### Calculated density and volume per atom of crystals of four elements

Ran 10 crystals of four elements in SevenNet with SevenNet-0. The table lists the resulting density and volume per atom. Mean atomic mass was taken from the chemical formula. No calculation involved.

| crystal | structure | density (g/cm³) | mean atomic mass (u) | volume per atom (Å³) |
|---|---|---|---|---|
| Al3Si5N9O | Pbcm | 3.205 | 20.2 | 10.461 |
| MgSn4Te2Se3 | Cm | 5.715 | 99.1 | 28.801 |
| NiIrRuSi6 | I4mm | 6.628 | 57.8 | 14.489 |
| Mn2Fe4CoNi | Pmmm | 7.990 | 56.4 | 11.713 |
| HfNbPb2O6 | Pmm2 | 9.088 | 78.2 | 14.284 |
| ScZnTlC2 | P-4m2 | 6.923 | 67.7 | 16.250 |
| Li2NbBiO6 | P4/m | 5.410 | 41.2 | 12.638 |
| GdMn2AlAs | I4mm | 7.316 | 73.8 | 16.752 |
| HfZnCu2S4 | I-42m | 5.127 | 62.4 | 20.212 |
| InAu3BiSb | Cmmm | 11.398 | 172.7 | 25.167 |

Most crystals here follow one pattern. The higher the mean atomic mass, the larger the volume per atom. A few break it. HfNbPb2O6 and HfZnCu2S4 go against this. Mean atomic mass: 78.2 u for HfNbPb2O6, 62.4 u for HfZnCu2S4. Volume per atom: 14.284 Å³ for HfNbPb2O6, 20.212 Å³ for HfZnCu2S4. So HfNbPb2O6 has the higher mean atomic mass but the smaller volume per atom.